**A look at Young's modulus, effective hole mass, elastic constant C44 and minimum optical phonon frequency in crystals of two elements**

Each of the 8 crystals of two elements in this table comes with its Young's modulus, effective hole mass, elastic constant C44 and minimum optical phonon frequency, as calculated with r2SCAN in the unnamed code.

```
crystal           Young's modulus (GPa)  hole mass (mₑ)  C44 (GPa)  min. optical phonon at Γ (cm⁻¹)
Si7Ge5 (P3m1)                    153.65            0.16      50.49                            52.44
MgTe (NiAs type)                  62.38            0.34      19.66                            92.65
TiO2 (P4_2/mnm)                  307.15            2.56     128.11                            77.78
ZnS (wurtzite)                    91.90            0.50      29.62                            71.91
ZrO2 (fluorite)                  301.78            0.71      70.10                           243.11
Ge3C5 (P-43m)                    450.13            0.43     229.04                           232.09
Si11Ge (R3)                      162.93            0.25      53.15                           101.37
ZnO (P6_3mc)                     113.96            0.54      36.20                            48.44
```

Put the crystals in order of elastic constant C44, and they are also in order of Young's modulus, with no exceptions.